Table of band gaps for crystals that contain sulfur

The band gaps of 17 crystals that contain sulfur follow. They were calculated with SIESTA 5.4.2, using vdW-DF-cx. The geometries come from an earlier relaxation with rVV10. The mass column needs no calculation. The formula fixes it.

```
crystal              mean atomic mass (u)  band gap (eV)
Y3GeSbS7 (P3m1)                     57.13          1.120
Sc2GeTe2S2 (R3m)                    68.84          0.434
MgCd3Sn2S6 (P4mm)                   65.94          0.000
Sc3GeSbS7 (P3m1)                    46.14          1.226
GeSb2Te2S2 (R3m)                    90.78          0.404
GeBi2Te2S2 (R3m)                   115.70          0.462
HfVPd3S10 (Cm)                      57.95          0.000
GeAs2Te2S2 (R3m)                    77.40          0.331
GeBi2Sb2S7 (P3m1)                   79.88          0.499
GeS (Pnma)                          52.34          1.242
GeBi3SbS7 (P3m1)                    87.15          0.521
TaVSn2TeSeS6 (P3m1)                 72.35          0.000
In3GeSbS7 (P3m1)                    63.61          0.506
Ga3GeSbS7 (P3m1)                    52.33          0.000
MnFeSeS (Pmm2)                      55.45          0.000
NbVS4 (P-6m2)                       45.35          0.000
CrPtS4 (P2/m)                       62.55          0.000
```

One element moves down its group in the series GeAs2Te2S2 0.331 eV, GeSb2Te2S2 0.404 eV, GeBi2Te2S2 0.462 eV. The band gap increases at every step. No consistent relation between the mean atomic mass and the band gap appears in this set. Crystals that contain germanium: 11 entries, mean band gap 0.613 eV. All others: mean band gap 0.000 eV.